## The density of states near the Fermi level and defect formation energy of oxygen vacancies

For each of 8 oxygen vacancies, the table gives the density of states near the Fermi level and defect formation energy, computed with PBE using the Quantum ESPRESSO code.

```json
[
  {"crystal": "CoO", "crystal structure": "R-3m", "defect": "O vacancy, cell of 27 atoms", "DOS within 0.4 eV of the Fermi level (states/eV per atom)": 1.003, "defect formation energy (eV)": 2.3},
  {"crystal": "RuO2", "crystal structure": "P4_2/mnm", "defect": "O vacancy, cell of 23 atoms", "DOS within 0.4 eV of the Fermi level (states/eV per atom)": 0.726, "defect formation energy (eV)": 2.0},
  {"crystal": "HfIrRu2O8", "crystal structure": "Pmmm", "defect": "O vacancy (next to 1 Hf and 2 Ru), cell of 23 atoms", "DOS within 0.4 eV of the Fermi level (states/eV per atom)": 0.585, "defect formation energy (eV)": 3.7},
  {"crystal": "Sr2TiRuO6", "crystal structure": "P4/mmm", "defect": "O vacancy (next to 2 Ru), cell of 29 atoms", "DOS within 0.4 eV of the Fermi level (states/eV per atom)": 0.523, "defect formation energy (eV)": 4.0},
  {"crystal": "Ba2ZrNbO6", "crystal structure": "Fm-3m", "defect": "O vacancy, cell of 29 atoms", "DOS within 0.4 eV of the Fermi level (states/eV per atom)": 0.295, "defect formation energy (eV)": 6.3},
  {"crystal": "TiO", "crystal structure": "P-62m", "defect": "O vacancy, cell of 35 atoms", "DOS within 0.4 eV of the Fermi level (states/eV per atom)": 0.234, "defect formation energy (eV)": 0.0},
  {"crystal": "CaCuO2", "crystal structure": "P4/mmm", "defect": "O vacancy, cell of 31 atoms", "DOS within 0.4 eV of the Fermi level (states/eV per atom)": 0.182, "defect formation energy (eV)": 2.2},
  {"crystal": "LiInMo3O8", "crystal structure": "P3m1", "defect": "O vacancy (next to 1 In, 1 Li and 2 Mo), cell of 25 atoms", "DOS within 0.4 eV of the Fermi level (states/eV per atom)": 0.043, "defect formation energy (eV)": 4.6}
]
```

Knowing the density of states near the Fermi level of a crystal in this table tells one little about its defect formation energy. The defect formation energy spans the range from 0.0 eV for the O vacancy in TiO to 6.3 eV for the O vacancy in Ba2ZrNbO6.